# Results for crystals of space group Amm2: formation energy, volume per atom, band gap and effective electron mass

The table lists formation energy, volume per atom, band gap and effective electron mass for 9 crystals of space group Amm2, calculated with PBE in the unnamed code.

| crystal | formation energy (eV/atom) | volume per atom (Å³) | band gap (eV) | electron mass (mₑ) |
|---|---|---|---|---|
| Rb5LiS6 | -0.862 | 34.9 | 1.4 | 0.770 |
| CsK5S6 | -0.948 | 33.1 | 1.5 | 0.542 |
| Ga4In4As3P5 | -0.298 | 24.6 | 0.3 | 0.031 |
| SnH5CI3N2 | -0.396 | 22.5 | 0.9 | 0.307 |
| Ta2NbSbO10 | -2.327 | 17.5 | 2.8 | 1.399 |
| TaNbSbAsO10 | -1.859 | 16.2 | 2.4 | 1.068 |
| Mg2ZnHgO4 | -1.655 | 14.2 | 0.7 | 0.217 |
| CsLuTi2O6 | -2.818 | 13.6 | 2.8 | 1.362 |
| MgBe3O4 | -2.584 | 8.6 | 5.3 | 0.489 |

In most cases a larger volume per atom comes with a higher formation energy. Rb5LiS6 and Ga4In4As3P5 run against this: Rb5LiS6 has the larger volume per atom (34.9 Å³ against 24.6 Å³), yet its formation energy is lower, -0.862 eV/atom against -0.298 eV/atom. Of all entries, Rb5LiS6 has the largest volume per atom at 34.9 Å³, while MgBe3O4 has the smallest at 8.6 Å³.